The table below lists the maximum atomic spin moment and maximum gap near the Fermi level of 17 point defects in crystals that contain oxygen, all calculated with LDA in CP2K 2026.2. Each crystal structure was first relaxed with PBEsol, and the calculations started from these geometries.

| crystal | crystal structure | defect | max. spin moment of an atom (μB) | max. gap near the Fermi level (eV) |
|---|---|---|---|---|
| MnO | R-3m | Mn vacancy, −3.6% biaxial strain in the (0001) plane, cell of 27 atoms | 4.548 | 0.7 |
| TiGeO3 | – | Bi-doped, sheet, cell of 30 atoms | 0.144 | 1.6 |
| TiMnO3 | R3c | Bi-doped, cell of 40 atoms | 4.478 | 0.6 |
| Mg5ZnO6 | Cm | Mg vacancy (site 5 of 5), cell of 35 atoms | 0.000 | 2.7 |
| MgV2O6 | C2/m | P-doped, cell of 54 atoms | 0.738 | 1.1 |
| RbAgO | I4/mmm | Co-doped, cell of 36 atoms | 1.758 | 0.8 |
| Al3GaO6 | Cm | close pair of N dopants, cell of 30 atoms | 0.965 | 2.8 |
| Al3InO6 | R3 | Zn-doped, cell of 40 atoms | 0.105 | 3.7 |
| Mg4ZrTiO8 | C2/m | Mg vacancy (6-fold site), cell of 27 atoms | 0.560 | 2.1 |
| Ti3GeO8 | C222 | 4.17% N | 0.719 | 1.5 |
| LaCrO3 | R-3c | Ti-doped, cell of 40 atoms | 2.750 | 1.0 |
| MgZnO2 | R-3m | Mg vacancy, −1.5% biaxial strain in the (0001) plane, cell of 27 atoms | 0.198 | 2.7 |
| TiO2 | Imma | 2.78% N, +3% biaxial strain in the (100) plane | 0.753 | 1.1 |
| ZrSiO4 | F-43m | Al-doped, cell of 24 atoms | 0.150 | 4.8 |
| ZnSiO3 | R32 | Cu-doped, cell of 40 atoms | 0.584 | 2.2 |
| Si2GeO6 | C2 | 25% Al | 0.278 | 4.2 |
| ZnSnO3 | C2/m | Bi-doped, cell of 30 atoms | 0.221 | 0.8 |

Compare the maximum atomic spin moment with the maximum gap near the Fermi level: where the first is larger, the second is usually smaller. A counterexample is found in Al3GaO6 (close pair of N dopants) and Bi-doped ZnSnO3: 0.965 μB against 0.221 μB in maximum atomic spin moment, so Al3GaO6 (close pair of N dopants) has the larger maximum atomic spin moment, but 2.8 eV against 0.8 eV in maximum gap near the Fermi level, so its maximum gap near the Fermi level is larger. The 3 crystals that contain silicon have a mean maximum gap near the Fermi level of 3.7 eV, the others one of 1.7 eV. Of the crystals in the table, Al-doped ZrSiO4 has the largest maximum gap near the Fermi level, 4.8 eV, and Bi-doped TiMnO3 has the smallest, 0.6 eV.